## Calculated volume per atom and lattice parameter c of crystals of space group R3c

This page gathers volume per atom and lattice parameter c for 7 crystals of space group R3c. None of these numbers are measured. They come from TPSS calculations run in VASP 6.6.1.

| crystal | volume per atom (Å³) | c (Å) |
|---|---|---|
| MgSiO3 | 8.489 | 12.450 |
| ZnGeO3 | 9.833 | 13.186 |
| MgTiO3 | 10.337 | 13.762 |
| ZnSnO3 | 11.469 | 14.076 |
| MgHfO3 | 11.453 | 14.222 |
| HfZnO3 | 11.644 | 14.333 |
| CsPbF3 | 22.909 | 16.622 |

If you compare pairs of crystals, the one with the larger volume per atom mostly also has the larger lattice parameter c. The tendency does not hold for ZnSnO3 and MgHfO3. The volume per atom of ZnSnO3 is 11.469 Å³ and that of MgHfO3 is 11.453 Å³, but the lattice parameter c of ZnSnO3 (14.076 Å) is smaller than that of MgHfO3 (14.222 Å). The largest volume per atom in the table belongs to CsPbF3 (22.909 Å³). The smallest volume per atom belongs to MgSiO3 (8.489 Å³).